This table covers 12 crystals of space group Pc that contain arsenic. Their lattice parameter c, density, bulk modulus and Young's modulus were calculated with PET-OMat-S using UPET 0.3.1.

| crystal | c (Å) | density (g/cm³) | bulk modulus (GPa) | Young's modulus (GPa) |
|---|---|---|---|---|
| AlGaInAs3 | 7.20 | 4.7 | 56.99 | 84 |
| In4SbAs3 | 7.72 | 5.3 | 44.26 | 59 |
| ZnSiSbAs | 7.12 | 4.8 | 55.73 | 83 |
| AlBSbAs | 6.67 | 4.6 | 68.42 | 109 |
| Ta2AsP | 6.25 | 11.6 | 190.50 | 267 |
| Nb4Bi2SbAs | 6.74 | 9.5 | 121.71 | 135 |
| TaNbAsN | 6.20 | 9.1 | 129.63 | 123 |
| Ga4SbAs2P | 7.10 | 4.9 | 57.46 | 93 |
| TaNbSbAs | 6.56 | 9.9 | 146.14 | 183 |
| Nb4SbAsN2 | 6.62 | 7.8 | 161.79 | 162 |
| Al3Ga3Sb4As2 | 7.44 | 4.6 | 50.24 | 76 |
| MgAs3P | 7.99 | 4.0 | 45.17 | 68 |

- The density ranges from 4.0 g/cm³ for MgAs3P to 11.6 g/cm³ for Ta2AsP.
- A higher Young's modulus goes, on the whole, with a higher density.
- AlBSbAs runs against this tendency: its Young's modulus of 109 GPa is higher than that of In4SbAs3 (59 GPa), yet its density, 4.6 g/cm³, is lower than the 5.3 g/cm³ of In4SbAs3.
- The 3 crystals that contain tantalum have a mean density of 10.2 g/cm³. The others average 5.6 g/cm³.

Some of these crystals exist only on paper, and calculations like these do not tell whether all of them can be made.